## Calculated electron affinity, band gap and ionisation energy of single layers

Below are electron affinity, band gap and ionisation energy of 12 single layers, all computed with revPBE using GPAW 26.7.0. These calculations use structures relaxed with r2SCAN.

```
crystal        electron affinity (eV)  band gap (eV)  ionisation energy (eV)
SnAsSe                            4.0          1.758                    5.71
Ga3TeSeS                          3.7          1.832                    5.54
BiSbTe3                           4.3          0.816                    5.10
ZrTiSn2S8                         6.1          0.279                    6.42
Al4GaInTe3Se3                     3.3          1.909                    5.16
ZrSnS4                            6.1          0.424                    6.53
GeAsSe                            3.6          1.954                    5.57
PbAsSe                            4.8          0.835                    5.64
In3TeSeS                          4.2          1.531                    5.69
TiSnS4                            6.2          0.191                    6.35
BiSbSe3                           4.8          0.690                    5.51
Al3TeSeS                          3.7          1.858                    5.56
```

Of all entries, GeAsSe has the largest band gap, at 1.954 eV, and TiSnS4 the smallest, at 0.191 eV. A larger electron affinity mostly goes with a smaller band gap.

Compared with Al4GaInTe3Se3, GeAsSe has a larger electron affinity (3.6 eV, 3.3 eV) and still a larger band gap (1.954 eV, 1.909 eV). The 8 crystals that contain selenium have a mean band gap of 1.546 eV, the others one of 0.427 eV.